This table contains 11 crystals of space group I4mm that contain bromine. Their formation energy and lattice parameter c were not taken from experiment but calculated with r2SCAN in VASP. No calculation is required for the mean atomic mass, which is fixed by the formula.

<table>
<tr><th>crystal</th><th>formation energy (eV/atom)</th><th>c (Å)</th><th>mean atomic mass (u)</th></tr>
<tr><td>Hg2IBr</td><td>-0.5073</td><td>11.53</td><td>152.00</td></tr>
<tr><td>Cs2AgBiI5Br</td><td>-1.1912</td><td>11.79</td><td>129.71</td></tr>
<tr><td>K2SnI4BrCl</td><td>-1.2620</td><td>10.37</td><td>91.10</td></tr>
<tr><td>K2WBr5Cl</td><td>-1.3077</td><td>10.02</td><td>77.45</td></tr>
<tr><td>Rb2SnI4BrCl</td><td>-1.3102</td><td>10.79</td><td>101.40</td></tr>
<tr><td>Cs2SnI4BrCl</td><td>-1.3672</td><td>11.36</td><td>111.94</td></tr>
<tr><td>Cs2NiBrCl5</td><td>-1.3997</td><td>10.03</td><td>64.63</td></tr>
<tr><td>K2WBrCl5</td><td>-1.4810</td><td>10.05</td><td>57.69</td></tr>
<tr><td>Cs2SnBr5Cl</td><td>-1.6054</td><td>10.94</td><td>91.06</td></tr>
<tr><td>Cs2SnPbBrCl5</td><td>-1.6599</td><td>11.52</td><td>84.89</td></tr>
<tr><td>Li6VBr7Cl</td><td>-1.7897</td><td>10.91</td><td>45.82</td></tr>
</table>

The largest lattice parameter c in the table is found for Cs2AgBiI5Br (11.79 Å), the smallest for K2WBr5Cl (10.02 Å). For most crystals in the table, a higher mean atomic mass is accompanied by a larger lattice parameter c.

An exception to this tendency is K2WBr5Cl: its mean atomic mass is higher than that of Li6VBr7Cl (77.45 u against 45.82 u), yet its lattice parameter c is smaller (10.02 Å against 10.91 Å). Likewise, a higher mean atomic mass is obtained for Rb2SnI4BrCl than for Cs2SnPbBrCl5 (101.40 u against 84.89 u), while the lattice parameter c of Rb2SnI4BrCl, at 10.79 Å, is smaller than the 11.52 Å computed for Cs2SnPbBrCl5. The 3 crystals that contain potassium have a mean lattice parameter c of 10.15 Å, the remaining ones a mean of 11.11 Å. The ability to make all of these crystals is not demonstrated by the calculations. Some exist only on paper.